Crystals that contain oxygen: calculated mean nearest-neighbour distance and density

For 11 crystals that contain oxygen, the mean nearest-neighbour distance and density given in the table were obtained from rigid-ion Morse calculations performed with LAMMPS 22 Jul 2025.

```
crystal    structure  mean nearest-neighbour distance (Å)  density (g/cm³)
ZnCoO2         P-4m2                                1.969              5.5
ZrSiGe2O8         Pm                                1.853              5.5
Li8GeO6          R-3                                1.949              3.0
MgSnO3           R32                                2.035              5.6
Zn2GeSnO6       Ima2                                1.820              4.5
Ba2TiO4       I4/mmm                                2.195              6.0
Ge3SnO8         C2/m                                1.898              6.4
TiSiO4        Pmn2_1                                1.836              4.1
Ca6ZrO8        Fm-3m                                2.246              3.5
Ni2SiO4       spinel                                1.763              5.2
Li8ZrO6          R-3                                1.974              2.9
```

Within this table, the density and the mean nearest-neighbour distance show no clear relation to each other. The mean nearest-neighbour distance ranges from 1.763 Å for Ni2SiO4 to 2.246 Å for Ca6ZrO8.